The table below lists 11 crystals of space group I2_12_12_1 together with their band gap and volume per atom, all of which were calculated with LDA in CP2K 2026.2.

| crystal | band gap (eV) | volume per atom (Å³) |
|---|---|---|
| SiGe | 0.38 | 20.61 |
| MgSnAsP | 0.99 | 25.45 |
| Zn2HgSe3 | 0.00 | 21.32 |
| MgGeAsP | 1.25 | 22.68 |
| MgSiAsP | 1.30 | 21.62 |
| InAgSeS | 0.00 | 24.89 |
| GeSeS | 1.43 | 23.62 |
| Cd2SeS | 0.59 | 25.91 |
| MgPbAsP | 0.32 | 26.51 |
| AlBPN | 0.70 | 10.95 |
| Zn2HgTe3 | 0.00 | 26.38 |

MgPbAsP stands out with a volume per atom of 26.51 Å³, the largest in the table, while the volume per atom of AlBPN, at 10.95 Å³, is the smallest. Comparing the band gap with the volume per atom across the table, we find no consistent pattern connecting them. A clear group trend appears in MgSiAsP 21.62 Å³, MgGeAsP 22.68 Å³, MgSnAsP 25.45 Å³, MgPbAsP 26.51 Å³: as one element is exchanged for its heavier neighbour in the same group, the volume per atom grows at every step.